Computed values of density and shear modulus for crystals that contain mercury

The table below lists the density and shear modulus of 7 crystals that contain mercury, as calculated with PET-OMAD-S in UPET.

```
crystal         structure  density (g/cm³)  shear modulus (GPa)
MgZnHg2Te2Se2        Pmm2            6.388                13.79
Ti3Hg          Cu3Au type            8.445                35.18
KHgAs            P6_3/mmc            5.926                17.38
MgCdHgTe3            Imm2            5.852                10.16
Mg2CdHgSe4           Pmm2            5.157                13.07
Zn6HgTe7              R3m            6.099                20.28
Zn3Hg3Se2S4            P1            6.499                22.00
```

Crystals with a higher shear modulus are generally found to have a higher density as well, although the trend is not followed in every case. The trend does not hold for KHgAs and MgZnHg2Te2Se2: although KHgAs has the higher shear modulus of the two (17.38 GPa against 13.79 GPa), its density of 5.926 g/cm³ is lower than the 6.388 g/cm³ of MgZnHg2Te2Se2. The density ranges from 5.157 g/cm³ for Mg2CdHgSe4 to 8.445 g/cm³ for Ti3Hg.